Computed density of states near the Fermi level, surface energy, work function and mean nearest-neighbour distance for films that contain niobium

You'll find 12 films that contain niobium listed below together with their density of states near the Fermi level, surface energy, work function and mean nearest-neighbour distance, each calculated with PBE using the unnamed plane-wave code.

| crystal | crystal structure | film | DOS within 0.2 eV of the Fermi level (states/eV per atom) | surface energy (J/m²) | work function (eV) | mean nearest-neighbour distance (Å) |
|---|---|---|---|---|---|---|
| TaNbCN(11-20) | R3m | 4.7 Å | 0.630 | 2.79 | 4.113 | 2.1436 |
| NbMo(010) | Cmmm | 6.9 Å | 1.052 | 2.54 | 4.637 | 2.7378 |
| HfTaNb2N4(11-20) | P3m1 | 7.5 Å | 0.613 | 2.43 | 3.983 | 2.1084 |
| HfNbN2(010) | C2/m | 7.7 Å | 0.607 | 2.39 | 3.961 | 2.1260 |
| ScNbInC(10-10) | P6_3mc | 5.6 Å | 0.822 | 1.88 | 4.037 | 2.3986 |
| HfNbAl6(010) | C2/m | 9.7 Å | 0.520 | 1.88 | 4.261 | 2.7140 |
| Ta2NbGe6(001) | C222 | 20.4 Å | 0.565 | 1.72 | 4.371 | 2.6399 |
| Sc2Nb2AgAu(010) | Cm | 6.1 Å | 0.895 | 1.40 | 3.637 | 2.7408 |
| NbC(001) | rock salt | 13.4 Å | 0.343 | 1.36 | 3.711 | 2.1842 |
| TaNb2CN2(010) | Imm2 | 4.4 Å | 0.372 | 1.24 | 3.263 | 2.1363 |
| HfNbO4(010) | Pmmn | 5.4 Å | 0.339 | 1.20 | 3.296 | 2.0424 |
| NbN(110) | zinc blende | 11.8 Å | 0.539 | 0.59 | 4.268 | 2.0223 |

The surface energy ranges from 0.59 J/m² for NbN(110) up to 2.79 J/m² for TaNbCN(11-20). There is a general tendency for the density of states near the Fermi level to be higher where the surface energy is higher. HfNbN2(010) goes against this: its surface energy is higher than that of Sc2Nb2AgAu(010) (2.39 J/m² against 1.40 J/m²), yet its density of states near the Fermi level is lower (0.607 states/eV per atom against 0.895 states/eV per atom). Likewise, NbC(001) has a surface energy of 1.36 J/m² and NbN(110) one of 0.59 J/m², so the surface energy of NbC(001) is higher. Even so, the density of states near the Fermi level of NbC(001) (0.343 states/eV per atom) is lower than that of NbN(110) (0.539 states/eV per atom).